Table of effective electron mass, minimum direct gap and mean nearest-neighbour distance for crystals of three elements

Using VASP at the r2SCAN level, we calculated the effective electron mass, minimum direct gap and mean nearest-neighbour distance of 11 crystals of three elements. The results are tabulated below.

```
crystal,electron mass (mₑ),minimum direct gap (eV),mean nearest-neighbour distance (Å)
In4As3P (I-42m),0.02,0.31,2.60
Al4P3N (R3m),0.23,0.89,2.19
LuGaO3 (P6_3/mmc),0.34,3.31,1.99
Al7Sb2As5 (R3m),0.34,1.08,2.49
Sr2Br2O (Cmmm),0.46,4.05,2.80
NaYbS2 (R-3m),0.51,3.70,2.74
LiIO4 (I4_1/a),0.52,2.50,1.84
SiGeO4 (P6_3),0.54,5.20,1.63
Hf3SnO8 (Amm2),0.55,3.76,2.03
Li5Cl2F3 (R-3m),0.74,5.58,2.20
LuNbO4 (Cmmm),0.89,2.82,2.02
```

At 0.89 mₑ, the effective electron mass of LuNbO4 is the largest in the set. At the other end, In4As3P has an effective electron mass of 0.02 mₑ. Crystals with a larger minimum direct gap generally have a larger effective electron mass as well, although the trend is not without exceptions. The tendency does not hold for Sr2Br2O and LuNbO4. The minimum direct gap is 4.05 eV for Sr2Br2O and 2.82 eV for LuNbO4, while the effective electron mass is 0.46 mₑ and 0.89 mₑ respectively, so the effective electron mass of Sr2Br2O is smaller.